# Point defects in crystals that contain molybdenum: calculated change in volume per atom and distance to the site's neighbours

We report the change in volume per atom and distance to the site's neighbours of 20 point defects in crystals that contain molybdenum. All values were obtained from PBE+D3(BJ) calculations performed with GPAW 26.7.0.

```
crystal     crystal structure                                                              defect  change in volume (%)  mean distance to neighbours (Å)
NbMo3Se8                 Imm2                                           W-doped, cell of 24 atoms                   0.2                             2.54
Mo2TeSe2S                P3m1                                                            12.5% As                  -1.0                             2.52
WMoTeSe3                 P3m1                                                             16.7% P                  -1.5                             2.43
Mo4TeS7                    Pm                                                              25% Fe                  -2.1                             2.40
MoSe2                P6_3/mmc  Bi-doped, −3% biaxial strain in the (0001) plane, cell of 24 atoms                   2.4                             2.77
TaMoSe4                 P-6m2                                          Nb-doped, cell of 24 atoms                  -0.1                             2.58
W3MoSeS7                 P3m1                                          Sb-doped, cell of 48 atoms                   0.6                             2.77
TaMo3Se3S5                 Pm                                                              10% Cl                   0.1                             2.49
Mo4Se3S5                   Pm                                                              10% Cl                  -0.3                             2.50
VMoSeS3                  P3m1                                                             8.33% P                  -0.5                             2.37
TiMoS4                  P-6m2                                          In-doped, cell of 24 atoms                   2.2                             2.56
Mo4Te3SeS4               P3m1                                                               25% V                  -0.9                             2.39
MoTeSe                 P6_3mc                                          As-doped, cell of 24 atoms                  -1.2                             2.53
WMoSe4                  P-6m2                                          Sb-doped, cell of 24 atoms                   0.7                             2.76
Ta2Mo2SeS7               P3m1                                          Br-doped, cell of 36 atoms                   0.7                             2.64
Mo2TeSe3                 Pmm2                                                            16.7% As                  -2.3                             2.54
TaMoSe3S                 P3m1                    16.7% Cl, +1% biaxial strain in the (0001) plane                   0.1                             2.54
WMoSe2S2                 P3m1                                          In-doped, cell of 24 atoms                   3.2                             2.61
NbMoSe4                 P-3m1                                                              25% Ta                   0.1                             2.58
MoSeS                   P-6m2                                                             12.5% P                  -1.2                             2.43
```

A larger change in volume per atom is, for the most part, accompanied by a larger distance to the site's neighbours. A counterexample is given by VMoSeS3 with 8.33% P and Mo2TeSe3 with 16.7% As. With a change in volume per atom of -0.5 %, VMoSeS3 with 8.33% P exceeds Mo2TeSe3 with 16.7% As (-2.3 %) in this respect, but its distance to the site's neighbours, 2.37 Å, is smaller than the 2.54 Å found for Mo2TeSe3 with 16.7% As. Separating the 6 crystals that contain tellurium from the rest gives mean change in volume per atom values of -1.5 % and 0.6 %, respectively.